The table below lists 10 films with (11-20) faces with their ionisation energy, electron affinity and band gap, all calculated with PBE in VASP. The crystal structures used here had been relaxed beforehand with LDA.

<table>
<tr><th>crystal</th><th>crystal structure</th><th>film</th><th>ionisation energy (eV)</th><th>electron affinity (eV)</th><th>band gap (eV)</th></tr>
<tr><td>YScAlN3(11-20)</td><td>P3m1</td><td>9.5 Å</td><td>3.101</td><td>2.2</td><td>0.94</td></tr>
<tr><td>GaInSb2(11-20)</td><td>R3m</td><td>8.9 Å</td><td>4.525</td><td>3.9</td><td>0.67</td></tr>
<tr><td>AlBAs2(11-20)</td><td>R3m</td><td>16.4 Å</td><td>4.569</td><td>4.4</td><td>0.17</td></tr>
<tr><td>NaAlSeS(11-20)</td><td>R3m</td><td>9.0 Å</td><td>4.786</td><td>2.8</td><td>1.95</td></tr>
<tr><td>MgSnTeS(11-20)</td><td>R3m</td><td>6.1 Å</td><td>4.793</td><td>3.4</td><td>1.43</td></tr>
<tr><td>MgSnSeS(11-20)</td><td>R3m</td><td>3.9 Å</td><td>5.167</td><td>2.9</td><td>2.31</td></tr>
<tr><td>Al2CO(11-20)</td><td>P-6m2</td><td>3.4 Å</td><td>5.474</td><td>3.2</td><td>2.23</td></tr>
<tr><td>CdHgSeS(11-20)</td><td>P3m1</td><td>8.4 Å</td><td>5.659</td><td>4.3</td><td>1.32</td></tr>
<tr><td>NaCNO(11-20)</td><td>R3m</td><td>5.2 Å</td><td>5.896</td><td>1.5</td><td>4.40</td></tr>
<tr><td>MgGeO3(11-20)</td><td>R-3</td><td>7.4 Å</td><td>6.996</td><td>4.2</td><td>2.80</td></tr>
</table>

Crystals with a larger band gap mostly have a higher ionisation energy as well, although this is a tendency rather than a strict rule. Not every pair follows this. Although YScAlN3(11-20) has a larger band gap than AlBAs2(11-20) (0.94 eV against 0.17 eV), its ionisation energy is lower (3.101 eV against 4.569 eV). Among these crystals, NaCNO(11-20) has the largest band gap, at 4.40 eV, and AlBAs2(11-20) the smallest band gap, at 0.17 eV.